Using VASP and mBJ, I worked out the band gaps of 9 crystals that contain zinc. The results are gathered in the table. The structures themselves come from an earlier relaxation with PBE. The mean atomic mass is not a result of the calculations. I read it off the formula.

| crystal | structure | band gap (eV) | mean atomic mass (u) |
|---|---|---|---|
| ZnHg2Te3 | Imm2 | 0.528 | 142 |
| MgZnO2 | P4/mmm | 3.409 | 30 |
| Zn3Al2O6 | R3m | 3.066 | 31 |
| Mg2Zn3O5 | Imm2 | 3.345 | 32 |
| TiZn2GeO6 | R3 | 3.789 | 35 |
| MgZn4O5 | R3m | 2.717 | 37 |
| MgZnSe2 | R3m | 2.974 | 62 |
| KNaZn2F6 | Fm-3m | 6.804 | 31 |
| Zn2PbO4 | spinel | 0.702 | 57 |

As a rule of thumb, the band gap and the mean atomic mass pull in opposite directions here: where the band gap is larger, the mean atomic mass tends to be lower. TiZn2GeO6 and Zn3Al2O6 break the pattern. With 3.789 eV, TiZn2GeO6 has the larger band gap (against 3.066 eV for Zn3Al2O6), while its mean atomic mass of 35 u is higher than the 31 u of Zn3Al2O6. If I sort the table by band gap, KNaZn2F6 comes out on top at 6.804 eV and ZnHg2Te3 at the bottom at 0.528 eV.